The workflow computed work function and density of states near the Fermi level for 16 films that contain boron. It used r2SCAN as the method and the unnamed code as the program. The results are collected in the following table.

| crystal | crystal structure | film | work function (eV) | DOS within 0.2 eV of the Fermi level (states/eV per atom) |
|---|---|---|---|---|
| ZrCoBC(100) | P4/nmm | 10.1 Å | 4.37 | 0.4 |
| HfB2(11-20) | P6/mmm | 6.3 Å | 4.26 | 0.3 |
| VCoB2(100) | I-4m2 | 7.4 Å | 4.58 | 0.6 |
| W2B(101) | I4/mcm | 9.0 Å | 4.35 | 0.5 |
| NbB(001) | Cmcm | 6.3 Å | 3.52 | 0.3 |
| YB6(111) | Pm-3m | 9.3 Å | 4.26 | 0.1 |
| WB3(10-10) | R-3m | 4.5 Å | 5.40 | 0.3 |
| TiNbB2(010) | Amm2 | 6.5 Å | 3.93 | 0.7 |
| LaNiBP(100) | P4/nmm | 12.1 Å | 3.26 | 0.3 |
| AlGa2BN4(110) | – | 8 Å, B at the surface | 5.13 | 0.1 |
| RuB2(100) | Pmmn | 7.1 Å | 4.88 | 0.3 |
| ScNbB2(100) | Pmn2_1 | 9.5 Å | 3.48 | 0.5 |
| ThB12(001) | Fm-3m | 11.3 Å | 4.96 | 0.3 |
| MoB4(110) | Immm | 7.6 Å | 5.06 | 0.3 |
| LuNi2B2C(100) | I4/mmm | 3.5 Å | 4.57 | 0.5 |
| Ti2BC(100) | P2_1/m | 8.7 Å | 3.11 | 0.3 |

Knowing the density of states near the Fermi level of a crystal in this table says little about its work function. Of the crystals in the table, 3 contain niobium. Their mean work function is 3.64 eV. For the rest the mean is 4.48 eV.